Table of minimum direct gap, volume per atom and density for crystals of two elements

The table lists 6 crystals of two elements. For each, it gives the minimum direct gap, volume per atom and density. All values were calculated with PBE+D3 in Quantum ESPRESSO 7.5.

```
crystal	structure	minimum direct gap (eV)	volume per atom (Å³)	density (g/cm³)
SrTe	rock salt	2.412	36.884	4.84
SrS	rock salt	2.941	27.146	3.66
CdS	wurtzite	1.169	25.058	4.79
CaS	rock salt	3.148	22.756	2.63
AgCl	rock salt	3.051	21.102	5.64
MgS	rock salt	3.760	17.513	2.67
```

The top value of the minimum direct gap belongs to MgS: 3.760 eV. The bottom value belongs to CdS: 1.169 eV. A larger volume per atom mostly goes with a smaller minimum direct gap. The link is not strict.

Not every pair fits. SrTe has the larger volume per atom, 36.884 Å³ compared with 25.058 Å³ for CdS. Its minimum direct gap, 2.412 eV, is larger than the 1.169 eV of CdS. Here the minimum direct gap drops steadily: MgS 3.760 eV, CaS 3.148 eV, SrS 2.941 eV. The only change is one element, going down its group.